## Crystals that contain lead: mean nearest-neighbour distance, density and minimum optical phonon frequency

Here we collect 12 crystals that contain lead. For each, the mean nearest-neighbour distance, density and minimum optical phonon frequency were calculated with SevenNet-0, using SevenNet.

| crystal | structure | mean nearest-neighbour distance (Å) | density (g/cm³) | min. optical phonon at Γ (cm⁻¹) |
|---|---|---|---|---|
| NbInPb2O6 | Amm2 | 2.0568 | 7.8 | 48 |
| CsPbCl3 | cubic perovskite | 3.1082 | 3.9 | 21 |
| GePb4C3 | Cm | 2.1195 | 9.0 | 16 |
| SnPbTeO2 | I4mm | 2.4717 | 8.0 | −45 |
| SnPbO3 | Amm2 | 2.1313 | 8.7 | −54 |
| CdPbS2 | P4/mmm | 2.8872 | 6.6 | −57 |
| CoRePb2O6 | I4/m | 2.0901 | 9.7 | −82 |
| SrPb2F6 | I4/mmm | 2.3605 | 6.0 | −99 |
| Ge3Pb3Te5S | Pmmm | 3.0637 | 6.8 | −150 |
| MgPb3O4 | P4/mmm | 2.2533 | 8.4 | −178 |
| CaMoPb2O6 | Fm-3m | 2.1782 | 7.2 | −195 |
| TaPb2BiO6 | P4/mmm | 2.2457 | 9.5 | −249 |

Crystals with a higher density mostly have a smaller mean nearest-neighbour distance, although this is a tendency rather than a strict rule. Not every pair follows this. Although TaPb2BiO6 has a higher density than NbInPb2O6 (9.5 g/cm³ against 7.8 g/cm³), its mean nearest-neighbour distance is larger (2.2457 Å against 2.0568 Å).

The negative values in the phonon table should not be read literally. They represent imaginary frequencies, which signal that this form of the structure is not stable. Calculations of this kind do not tell us whether all of these crystals can actually be made. Some of them exist only on paper.